## Net spin moment per atom and density of states near the Fermi level for a set of crystals that contain tin

Listed here are 13 crystals that contain tin with their net spin moment per atom and density of states near the Fermi level, all calculated at the r2SCAN+rVV10 level using VASP. The geometries used here come from an earlier relaxation with PBE+D3(BJ).

| crystal | structure | net moment per atom (μB) | DOS within 0.2 eV of the Fermi level (states/eV per atom) |
|---|---|---|---|
| CuSn3O4 | P4mm | 0.122 | 0.099 |
| VSn2S6 | C2/m | 0.111 | 0.190 |
| VSn2Se3S3 | Cm | 0.114 | 0.272 |
| VSn2Se6 | P-3m1 | 0.128 | 0.334 |
| VSnSe2S2 | P3m1 | 0.171 | 0.358 |
| VSnSe3S | P3m1 | 0.176 | 0.359 |
| VSnSe4 | P3m1 | 0.180 | 0.431 |
| VSnSe4 | P-3m1 | 0.182 | 0.440 |
| VSnSe4 | P2/m | 0.179 | 0.546 |
| VSnSe4 | C2/m | 0.190 | 0.548 |
| VSnTe4 | P-3m1 | 0.265 | 0.589 |
| VSnTe4 | P2/m | 0.221 | 0.624 |
| VSnTe4 | P3m1 | 0.268 | 0.636 |

The net spin moment per atom generally follows the density of states near the Fermi level: where one is higher, the other is usually larger. One exception is VSn2S6, whose density of states near the Fermi level of 0.190 states/eV per atom is higher than the 0.099 states/eV per atom of CuSn3O4, whilst its net spin moment per atom, 0.111 μB, is smaller than 0.122 μB. Splitting the table, the 3 crystals that contain tellurium give a mean net spin moment per atom of 0.251 μB, the remainder 0.155 μB. The net spin moment per atom ranges from 0.111 μB for VSn2S6 to 0.268 μB for VSnTe4 (P3m1).